Calculations with PET-OMat-S in UPET gave the transverse speed of sound and shear modulus of 10 crystals of two elements, which are listed in the table.

| crystal | structure | transverse speed of sound (km/s) | shear modulus (GPa) |
|---|---|---|---|
| Ta6Al7 | R-3m | 2.92 | 85.4 |
| Ta5Mo3 | R32 | 2.35 | 77.5 |
| Ti3N | P6_322 | 3.95 | 73.8 |
| Ti3W5 | R32 | 2.19 | 64.7 |
| Lu5Sn3 | P6_3/mcm | 2.24 | 48.1 |
| InNi3 | Pmmm | 2.21 | 45.0 |
| La3Sn | Cu3Au type | 1.75 | 21.3 |
| CdTe | P3_121 | 1.55 | 14.9 |
| FeAu7 | Fm-3m | 0.90 | 13.9 |
| CdTe | R3m | 1.54 | 13.0 |

In most pairs of crystals, the one with the higher transverse speed of sound also had the higher shear modulus. Ti3N and Ta6Al7 did not fit this. The transverse speed of sound of Ti3N was higher (3.95 km/s against 2.92 km/s), but its shear modulus, 73.8 GPa, was lower than the 85.4 GPa of Ta6Al7. The shear modulus was highest for Ta6Al7 and lowest for CdTe (R3m), with values of 85.4 GPa and 13.0 GPa.